Computed mean nearest-neighbour distance and band gap of selected crystals that contain titanium

The table lists the mean nearest-neighbour distance and band gap of 13 crystals that contain titanium, calculated with RPBE in SIESTA. The mean atomic mass is not a calculated quantity. It follows directly from the chemical formula.

```json
[
  {"crystal": "TiSi2O6", "structure": "C2", "mean nearest-neighbour distance (Å)": 1.666, "mean atomic mass (u)": 22, "band gap (eV)": 4.111},
  {"crystal": "TiO2", "structure": "P4_2/mnm", "mean nearest-neighbour distance (Å)": 1.969, "mean atomic mass (u)": 27, "band gap (eV)": 1.786},
  {"crystal": "TiO2", "structure": "P6_222", "mean nearest-neighbour distance (Å)": 1.829, "mean atomic mass (u)": 27, "band gap (eV)": 3.294},
  {"crystal": "TiO2", "structure": "I4_1/amd", "mean nearest-neighbour distance (Å)": 1.962, "mean atomic mass (u)": 27, "band gap (eV)": 2.093},
  {"crystal": "TiAl3", "structure": "I4/mmm", "mean nearest-neighbour distance (Å)": 2.729, "mean atomic mass (u)": 32, "band gap (eV)": 0.000},
  {"crystal": "Sr2TiSnO6", "structure": "P4/mmm", "mean nearest-neighbour distance (Å)": 2.165, "mean atomic mass (u)": 44, "band gap (eV)": 1.778},
  {"crystal": "TiNi2B", "structure": "Heusler", "mean nearest-neighbour distance (Å)": 2.420, "mean atomic mass (u)": 44, "band gap (eV)": 0.000},
  {"crystal": "BaTiO3", "structure": "P4mm", "mean nearest-neighbour distance (Å)": 2.097, "mean atomic mass (u)": 47, "band gap (eV)": 1.746},
  {"crystal": "HfTiO4", "structure": "Pc", "mean nearest-neighbour distance (Å)": 1.930, "mean atomic mass (u)": 48, "band gap (eV)": 2.813},
  {"crystal": "ZrHf2TiO8", "structure": "P1", "mean nearest-neighbour distance (Å)": 2.008, "mean atomic mass (u)": 52, "band gap (eV)": 3.093},
  {"crystal": "Zr2HfTi2N5", "structure": "Immm", "mean nearest-neighbour distance (Å)": 2.223, "mean atomic mass (u)": 53, "band gap (eV)": 0.000},
  {"crystal": "YTiSi", "structure": "P4/nmm", "mean nearest-neighbour distance (Å)": 2.814, "mean atomic mass (u)": 55, "band gap (eV)": 0.000},
  {"crystal": "TiNiCuW", "structure": "P4mm", "mean nearest-neighbour distance (Å)": 2.575, "mean atomic mass (u)": 88, "band gap (eV)": 0.000}
]
```

The 8 crystals that contain oxygen have a mean band gap of 2.589 eV, against 0.000 eV for the remainder. The data show a general trend of mean nearest-neighbour distance falling with increasing band gap. Compared with TiO2 (I4_1/amd), ZrHf2TiO8 has a larger band gap (3.093 eV against 2.093 eV), while its mean nearest-neighbour distance is larger (2.008 Å against 1.962 Å).